Below are the outward shift of the neighbours and density of states near the Fermi level of 12 point defects in crystals that contain silicon. All values were calculated with LDA, using CP2K 2026.2.

\begin{tabular}{lrrrr}
\hline
crystal & crystal structure & defect & mean outward shift of neighbours (Å) & DOS within 0.4 eV of the Fermi level (states/eV per atom) \\
\hline
ZrTiSi4 & Amm2 & Zr-on-Ti antisite, cell of 30 atoms & 0.054 & 0.25 \\
SiGe2Sn & P3m1 & Si-on-Ge antisite (site 4 of 4), cell of 32 atoms & -0.033 & 0.15 \\
CoNiSi4 & R-3m & Ni-on-Co antisite, cell of 24 atoms & 0.025 & 0.17 \\
SnGeSiC & P3m1 & Sn-on-Ge antisite, cell of 36 atoms & 0.103 & 0.08 \\
Si3Ge & R-3m & Ge vacancy, cell of 31 atoms & 0.030 & 0.48 \\
Si2GeC & P-4m2 & Si-on-Ge antisite, −1\% biaxial strain in the (001) plane, cell of 32 atoms & -0.027 & 0.14 \\
Si5Ge2SnC4 & Cm & Sn-on-Si antisite (site 1 of 5), cell of 24 atoms & 0.189 & 0.17 \\
SiGe5Sn2 & R3m & Ge-on-Sn antisite (next to 1 Ge and 3 Sn), cell of 32 atoms & -0.116 & 0.10 \\
Si4Ge3Sn & P3m1 & Si vacancy (site 4 of 4), cell of 31 atoms & -0.134 & 0.16 \\
CoSi2 & fluorite & Si-on-Co antisite, cell of 24 atoms & 0.141 & 0.25 \\
Si5Ge5Pb2 & P3m1 & Ge vacancy (site 3 of 5), cell of 35 atoms & -0.452 & 0.20 \\
Si2GeSnC2 & Cm & Sn-on-Ge antisite, cell of 36 atoms & 0.113 & 0.11 \\
\hline
\end{tabular}

Highest value of outward shift of the neighbours: the Sn-on-Si antisite in Si5Ge2SnC4, 0.189 Å. Lowest value: the Ge vacancy in Si5Ge5Pb2, -0.452 Å. In this table, the density of states near the Fermi level and the outward shift of the neighbours show no clear relation. The 4 crystals that contain carbon have a mean outward shift of the neighbours of 0.095 Å. The others have a mean of -0.061 Å.